## Hydrogen interstitials in crystals that contain tellurium: calculated maximum shift of a host atom and defect formation energy

For 9 hydrogen interstitials in crystals that contain tellurium, the maximum shift of a host atom and defect formation energy given below were obtained from r2SCAN calculations performed in the unnamed plane-wave code.

```
crystal,crystal structure,defect,max. shift of a host atom (Å),defect formation energy (eV)
Zn2Cd3Te3S2,R3m,"H interstitial, cell of 31 atoms",0.6,1.200
CoTe2,Pnnm,"H interstitial, cell of 25 atoms",0.2,1.113
Cs2MnTe2,Ibam,"H interstitial, cell of 31 atoms",0.3,1.062
Ge4Te3S,Cm,"H interstitial, cell of 33 atoms",1.0,0.984
Tl2HgSiTe4,I-42m,"H interstitial, cell of 33 atoms",0.9,0.876
PtTe2,CdI2 type,"H interstitial, cell of 28 atoms",0.5,0.854
Hg2TeSe,P-4m2,"H interstitial, cell of 33 atoms",0.9,0.796
ScInTe2,R3m,"H interstitial, cell of 29 atoms",0.3,0.411
In4Te3O3,Cm,"H interstitial, cell of 31 atoms",0.5,0.258
```

No clear relation between defect formation energy and maximum shift of a host atom is apparent in this table. The defect formation energy of the H interstitial in Zn2Cd3Te3S2, 1.200 eV, is the highest defect formation energy in the set. At the other end lies the H interstitial in In4Te3O3, with 0.258 eV. Only neutral defects are treated, and their energies are referenced to the pure elements, with which atoms are exchanged.